We look at 10 single layers in this table. The columns hold the work function, net spin moment per atom, mean nearest-neighbour distance and density of states near the Fermi level. Every value was calculated with CP2K 2026.2 using LDA.

| crystal | work function (eV) | net moment per atom (μB) | mean nearest-neighbour distance (Å) | DOS within 0.2 eV of the Fermi level (states/eV per atom) |
|---|---|---|---|---|
| MnFeTe2 | 4.5 | 1.0 | 2.54 | 0.6 |
| Cr3Te4 | 5.1 | 1.4 | 2.69 | 0.5 |
| Cr3Se4 | 5.1 | 1.4 | 2.48 | 0.5 |
| VSbTe4 | 5.2 | 0.1 | 2.72 | 0.5 |
| Cr3S4 | 5.2 | 1.3 | 2.33 | 0.5 |
| CrSe2 | 5.4 | 0.7 | 2.44 | 0.8 |
| VS2 | 5.6 | 0.0 | 2.31 | 0.8 |
| MnS2 | 5.7 | 0.9 | 2.28 | 0.4 |
| VSbS4 | 5.7 | 0.0 | 2.37 | 0.4 |
| CoO2 | 7.9 | 0.3 | 1.84 | 0.7 |

Look at one pair: Cr3Te4 and VSbTe4. The work function hardly differs (5.1 eV, 5.2 eV). The net spin moment per atom differs a good deal (1.4 μB, 0.1 μB). Now compare work function and net spin moment per atom. Crystals with a larger work function mostly have a smaller net spin moment per atom. This is a tendency, not a strict rule. The trend does not hold for every pair. Compare MnS2 with VSbTe4. The work function of MnS2 is 5.7 eV, that of VSbTe4 is 5.2 eV. But the net spin moment per atom of MnS2 is larger, at 0.9 μB against 0.1 μB. Now group the crystals. Take the 3 that contain vanadium. Their net spin moment per atom averages 0.0 μB. For the rest, the average is 1.0 μB.